### Results for films that contain chlorine: electron affinity, band gap and ionisation energy

The table lists the electron affinity, band gap and ionisation energy of 7 films that contain chlorine, which we calculate with WC in GPAW 26.7.0. We first relax all structures with PBEsol and then run the calculations on them.

| crystal | crystal structure | film | electron affinity (eV) | band gap (eV) | ionisation energy (eV) |
|---|---|---|---|---|---|
| NaCl(110) | rock salt | 7.9 Å | 1.953 | 4.35 | 6.307 |
| LiCuBrCl(11-20) | P3m1 | 9.7 Å | 2.660 | 1.90 | 4.560 |
| PbCl2(100) | Pnma | 11.3 Å | 2.701 | 2.84 | 5.544 |
| Li3AgPCl(11-20) | R3m | 10.6 Å | 2.920 | 1.48 | 4.403 |
| GaCl2(001) | Pnna | 14.2 Å | 3.157 | 3.66 | 6.814 |
| Cd2AsCl(11-20) | P3m1 | 6.6 Å | 4.312 | 0.99 | 5.307 |
| Ge4Cl(111) | – | 13 Å, H-capped, Cl at the surface | 5.307 | 0.21 | 5.519 |

The table shows a tendency for the band gap to decrease as the electron affinity increases. GaCl2(001) departs from this tendency. Its electron affinity is larger than that of LiCuBrCl(11-20) (3.157 eV against 2.660 eV), but its band gap is larger (3.66 eV against 1.90 eV). The largest value of the electron affinity belongs to Ge4Cl(111) (5.307 eV) and the smallest to NaCl(110) (1.953 eV).